**Calculated substitution energy, density of states near the Fermi level and change in volume per atom for molybdenum-doped crystals**

The table lists the substitution energy, density of states near the Fermi level and change in volume per atom of 17 molybdenum-doped crystals, calculated with PBEsol in the unnamed code.

```
crystal	crystal structure	defect	substitution energy (eV)	DOS within 0.4 eV of the Fermi level (states/eV per atom)	change in volume (%)
HfTiSi4	F222	Mo-doped, cell of 36 atoms	-0.036	0.303	-1.63
NbB2	P6/mmm	Mo-doped, cell of 24 atoms	1.307	0.322	-0.71
Ta2VC3	Immm	Mo-doped, cell of 30 atoms	1.340	0.432	-0.45
TiTaSi4	Amm2	Mo-doped, cell of 30 atoms	1.419	0.417	0.22
TiW2CN2	P-6m2	Mo-doped, cell of 24 atoms	-0.036	0.250	-0.12
ScB2	P6/mmm	Mo-doped, cell of 54 atoms	-0.051	0.270	-1.29
Ta3NbC4	Cmmm	Mo-doped, cell of 32 atoms	1.543	0.333	-0.42
Ti2N	I4_1/amd	Mo-doped, cell of 30 atoms	1.334	0.499	-0.26
V3Sn	Pm-3n	Mo-doped, cell of 32 atoms	-0.089	1.317	0.42
Cr23C6	Fm-3m	Mo-doped, cell of 29 atoms	0.797	0.830	1.74
NbIr	P4/mmm	Mo-doped, cell of 32 atoms	0.253	0.798	-0.36
V2N3	P-3m1	Mo-doped, cell of 35 atoms	1.158	0.454	1.01
VRu	CsCl type	Mo-doped, cell of 32 atoms	0.897	1.329	0.94
VIr	P4/mmm	Mo-doped, cell of 32 atoms	0.451	1.021	0.57
Re	hcp	Mo-doped, cell of 36 atoms	0.520	0.848	0.19
CrIr3	Cu3Au type	Mo-doped, cell of 32 atoms	-0.286	0.746	0.83
V7Co	Im-3m	Mo-doped, cell of 32 atoms	-0.239	1.237	0.64
```

The largest change in volume per atom in the set belongs to Mo-doped Cr23C6, at 1.74 %, while Mo-doped HfTiSi4 has the smallest change in volume per atom, at -1.63 %. Crystals with a higher density of states near the Fermi level tend to have a larger change in volume per atom as well.

Mo-doped V3Sn departs from this trend. Its density of states near the Fermi level is higher than that of Mo-doped V2N3 (1.317 states/eV per atom against 0.454 states/eV per atom), yet its change in volume per atom is smaller (0.42 % against 1.01 %). A further exception involves Mo-doped Ta2VC3 and Mo-doped TiW2CN2: Mo-doped Ta2VC3 has the higher density of states near the Fermi level (0.432 states/eV per atom against 0.250 states/eV per atom for Mo-doped TiW2CN2), while its change in volume per atom (-0.45 %) is smaller than that of Mo-doped TiW2CN2 (-0.12 %).

All defects are treated as neutral, with energies given for atoms exchanged with the pure elements.